**Calculated band gaps for crystals of three elements**

For 11 crystals of three elements, the band gaps were calculated with PBE using GPAW 26.7.0, and the results are given below. The crystal structures had been relaxed with PBEsol before these calculations. The mean atomic mass was not a result of the calculations. It followed directly from the formula.

| crystal | structure | mean atomic mass (u) | band gap (eV) |
|---|---|---|---|
| Ba2HgBi2 | Ibam | 178.6 | 0.00 |
| Al3CoCu2 | P4/mmm | 44.5 | 0.00 |
| MgCo6Si6 | P6/mmm | 42.0 | 0.00 |
| Mn2PCl | P3m1 | 44.1 | 0.00 |
| YVAl6 | I4mm | 37.7 | 0.00 |
| BPC2 | Pmm2 | 16.5 | 0.18 |
| AlGa4Sb5 | I-4 | 91.5 | 0.39 |
| TiZnBr6 | R-3 | 74.1 | 1.05 |
| Li7BiO6 | R3 | 25.3 | 2.26 |
| SiPb6O8 | P6_3mc | 93.3 | 2.34 |
| HfSi2O6 | C222 | 36.7 | 5.03 |

The mean band gap was 3.21 eV for the 3 crystals that contain oxygen, and 0.20 eV for the rest. No clear relation between band gap and mean atomic mass was seen in this table. Measured band gaps are usually larger than those calculated with PBE.